The formation energy, volume per atom and maximum atomic spin moment shown here for 14 crystals of four elements come from PBE calculations run in Quantum ESPRESSO.

\begin{tabular}{lrrrr}
\hline
crystal & structure & formation energy (eV/atom) & volume per atom (Å³) & max. spin moment of an atom (μB) \\
\hline
Cs2TlFeF6 & Fm-3m & -2.4263 & 20.653 & 3.92 \\
Mn2NiCuSb2 & R3m & -0.0588 & 18.088 & 3.87 \\
K2FeCuF6 & P4/mmm & -2.2631 & 14.614 & 3.68 \\
MnZnNiSn & P4mm & 0.0361 & 15.140 & 3.30 \\
FeNiPdPt & Pmm2 & -0.1393 & 13.660 & 3.23 \\
Mn2Pb2AsP & P4mm & -0.0994 & 21.166 & 2.86 \\
Ba2MnCrO6 & P4/mmm & -2.2100 & 12.364 & 2.73 \\
Sr2FeNiO6 & P4/mmm & -1.7622 & 11.329 & 2.63 \\
FeNiPtRe & Pmmm & 0.0694 & 13.123 & 2.21 \\
CrFeCo2P2 & P-62m & -0.5261 & 10.985 & 1.91 \\
Ga2FeNi5N2 & I4/mmm & -0.1407 & 10.874 & 1.88 \\
ZrHfCo6B & P4mm & -0.3155 & 12.076 & 0.75 \\
Zr3VCN3 & Amm2 & -1.3535 & 11.558 & 0.65 \\
Pt2RhIrO8 & Immm & -0.6101 & 11.048 & 0.23 \\
\hline
\end{tabular}

On the whole, a larger volume per atom goes along with a larger maximum atomic spin moment in this table. Not every pair fits. The volume per atom of Mn2Pb2AsP is larger than that of K2FeCuF6 (21.166 Å³ against 14.614 Å³), and still the maximum atomic spin moment of Mn2Pb2AsP is smaller (2.86 μB against 3.68 μB). For the 4 crystals that contain manganese, the mean maximum atomic spin moment comes to 3.19 μB. The remaining crystals average 2.11 μB. Calculations like these don't show whether all of these crystals can actually be made, and some of them exist only on paper.